# Crystals of space group P3m1 that contain nitrogen: elastic constant C13, minimum optical phonon frequency, elastic constant C11 and elastic constant C33

The table lists the elastic constant C13, minimum optical phonon frequency, elastic constant C11 and elastic constant C33 of 9 crystals of space group P3m1 that contain nitrogen, calculated with PBEsol in the unnamed plane-wave code.

| crystal | C13 (GPa) | min. optical phonon at Γ (cm⁻¹) | C11 (GPa) | C33 (GPa) |
|---|---|---|---|---|
| MgGeSbN | 27 | 100.9 | 109.82 | 97.59 |
| InSbAsN | 39 | 68.5 | 99.93 | 137.30 |
| ScAl2InN4 | 116 | 74.7 | 265.47 | 260.15 |
| MgTiN2 | 79 | 128.7 | 311.82 | 408.97 |
| Zr2NbCN2 | 187 | 142.9 | 500.71 | 465.37 |
| ZrHf2TaN4 | 166 | 87.3 | 552.78 | 558.05 |
| HfNbW2N4 | 214 | 62.8 | 595.08 | 566.46 |
| TaRuCN | 177 | 119.5 | 418.00 | 572.83 |
| B4PN3 | 158 | 216.6 | 507.17 | 777.10 |

Crystals with a higher elastic constant C13 mostly have a higher elastic constant C11 as well. Compared with ZrHf2TaN4, Zr2NbCN2 has a higher elastic constant C13 (187 GPa against 166 GPa) but a lower elastic constant C11 (500.71 GPa against 552.78 GPa), which runs against the trend.